### Calculated densities of states near the Fermi level of crystals of space group P6_3/mmc

For 10 crystals of space group P6_3/mmc, the densities of states near the Fermi level were calculated with WC using FLEUR MaX-R8.1, and the results are given below. These calculations start from structures relaxed with another method, r2SCAN. Values of mean atomic mass follow from each formula and are not outputs of the calculations.

| crystal | mean atomic mass (u) | DOS within 0.2 eV of the Fermi level (states/eV per atom) |
|---|---|---|
| TaSnS2 | 91 | 0.294 |
| Ni3Ge | 62 | 0.668 |
| La | 139 | 1.659 |
| TaPbS2 | 113 | 0.327 |
| Nb2AlC | 56 | 0.399 |
| Ni3Si | 51 | 0.600 |
| MoN | 55 | 0.391 |
| CoPtSi | 94 | 0.565 |
| Ni3Sn | 74 | 0.605 |
| OsB2 | 71 | 0.334 |

The density of states near the Fermi level ranges from 0.294 states/eV per atom for TaSnS2 to 1.659 states/eV per atom for La. The density of states near the Fermi level does not follow the mean atomic mass in any clear way here.